Calculated defect formation energy, outward shift of the neighbours and density of states near the Fermi level of point defects in crystals that contain palladium

This table gives defect formation energy, outward shift of the neighbours and density of states near the Fermi level for 12 point defects in crystals that contain palladium. The values are not measured. They were calculated with PBEsol, using VASP.

| crystal | crystal structure | defect | defect formation energy (eV) | mean outward shift of neighbours (Å) | DOS within 0.4 eV of the Fermi level (states/eV per atom) |
|---|---|---|---|---|---|
| PdTeSe | P3m1 | Pd vacancy, cell of 26 atoms | 1.6 | 0.2 | 0.440 |
| AgPd2Sn2 | P3m1 | Sn-on-Pd antisite (next to 3 Ag, 3 Pd and 5 Sn), cell of 30 atoms | 2.4 | 0.1 | 0.327 |
| TiPd2WSi4 | P4/mmm | Ti-on-Pd antisite (next to 2 Pd, 8 Si and 4 W), cell of 32 atoms | 0.8 | 0.0 | 0.590 |
| Pd4SiGe | P-6 | Si vacancy (site 1 of 2), cell of 35 atoms | 3.3 | 0.0 | 0.323 |
| PdPtTe2 | P-3m1 | Te-on-Pt antisite, cell of 36 atoms | 1.9 | 0.2 | 0.501 |
| CaPd3O4 | Pm-3n | Ca vacancy, cell of 31 atoms | 6.3 | 0.1 | 0.294 |
| Cu2AgPd | P4/mmm | Pd vacancy, cell of 31 atoms | 1.8 | 0.0 | 0.311 |
| PdPtTe2Se2 | Pm | Se-on-Pd antisite, cell of 24 atoms | 1.2 | 0.2 | 0.384 |
| PdPtSi | I-4m2 | Pd-on-Si antisite, cell of 24 atoms | 3.1 | 0.1 | 0.383 |
| Ni2Pd | P-3m1 | Pd-on-Ni antisite, cell of 27 atoms | -0.3 | 0.0 | 1.471 |
| Ni3PdRu4Si4 | Pm | Ru vacancy (site 1 of 4), cell of 23 atoms | 1.2 | 0.0 | 0.701 |
| YAlPd | P-62m | Al vacancy, cell of 26 atoms | 2.0 | 0.0 | 0.665 |

The table shows a tendency for the density of states near the Fermi level to decrease as the defect formation energy increases. Some crystals do not fit this tendency. The Al vacancy in YAlPd and the Se-on-Pd antisite in PdPtTe2Se2 do not follow this tendency. The Al vacancy in YAlPd has the higher defect formation energy (2.0 eV against 1.2 eV), but its density of states near the Fermi level is higher (0.665 states/eV per atom against 0.384 states/eV per atom). The Pd-on-Si antisite in PdPtSi and the Pd vacancy in Cu2AgPd break the tendency too. The defect formation energy of the Pd-on-Si antisite in PdPtSi is higher, at 3.1 eV compared with 1.8 eV for the Pd vacancy in Cu2AgPd, but its density of states near the Fermi level is higher, at 0.383 states/eV per atom compared with 0.311 states/eV per atom. The highest density of states near the Fermi level in the table belongs to the Pd-on-Ni antisite in Ni2Pd (1.471 states/eV per atom), and the lowest to the Ca vacancy in CaPd3O4 (0.294 states/eV per atom). Each defect is neutral, and its energy is counted relative to the pure elements, which supply or take up the exchanged atoms.